### Calculated net spin moment per atom and volume per atom of crystals of space group R-3m

Calculations with PBE+U in VASP gave the net spin moment per atom and volume per atom listed here for 10 crystals of space group R-3m. Unlike the other columns, the mean atomic mass follows directly from each formula.

```
crystal,net moment per atom (μB),volume per atom (Å³),mean atomic mass (u)
KVTl6O6,0.000,23.55,100.9
Sr3Eu2Ga9,0.000,24.17,85.3
Ba2VTeO6,0.000,14.96,54.9
Cs2NiAgF6,0.100,17.87,54.6
Cs2NaCrF6,0.300,18.08,45.5
K2NiTe2O6,0.000,17.06,44.4
Rb2Co3SnF12,0.500,17.21,38.6
CsK2Ni3F9,0.133,15.48,37.2
Mn3Cu3O8,0.776,10.74,34.5
Na3MnNi3O8,0.400,11.02,28.5
```

The mean net spin moment per atom is 0.044 μB for the 3 crystals that contain potassium and 0.297 μB for the others. A higher mean atomic mass is, as a rule, accompanied by a smaller net spin moment per atom. Cs2NiAgF6 and K2NiTe2O6 go against this tendency. The mean atomic mass of Cs2NiAgF6 is higher (54.6 u against 44.4 u), yet its net spin moment per atom is larger: 0.100 μB against 0.000 μB.